The table lists the calculated band gap and ionisation energy of 17 films with (110) faces that contain oxygen, obtained with PBEsol in GPAW. The structures had been relaxed with PBE before these calculations.

```
crystal         crystal structure                    film  band gap (eV)  ionisation energy (eV)
AgIO4(110)                  I-42m                  14.7 Å            0.3                   6.734
CdO(110)              zinc blende                  10.9 Å            0.5                   5.767
NbNO(110)                  I4_1md                   4.2 Å            1.0                   5.585
GeO2(110)                  rutile                  15.9 Å            1.0                   7.760
In2Ge2O7(110)                C2/m                  16.0 Å            1.4                   7.413
SnO2(110)                       –  7 Å, Sn at the surface            1.5                   6.811
LiCuO(110)                 I4/mmm                  18.1 Å            1.5                   3.953
SiO2(110)                  C222_1                  13.2 Å            1.6                   6.540
Hf2Sn3O10(110)                  –  7 Å, Hf at the surface            1.7                   6.092
BaO(110)                rock salt                  11.9 Å            1.7                   2.752
MgO(110)                rock salt                  10.5 Å            2.0                   4.744
LiNO2(110)                   Imm2                  13.9 Å            2.0                   6.000
TiO2(110)                  rutile                  13.1 Å            2.1                   7.413
HfSnO4(110)                  C2/m                  11.3 Å            2.3                   7.273
CaV2O6(110)                  C2/m                  13.8 Å            2.4                   7.257
ZnBeO2(110)                 I-42d                   9.1 Å            2.6                   6.402
HfSiO4(110)              I4_1/amd                  11.7 Å            4.4                   7.909
```

- The band gap ranges from 0.3 eV for AgIO4(110) to 4.4 eV for HfSiO4(110).
- Across the table, the band gap gives no clear indication of the ionisation energy.
- Crystals that contain hafnium (3 in the table) average 2.8 eV in band gap, the others 1.5 eV.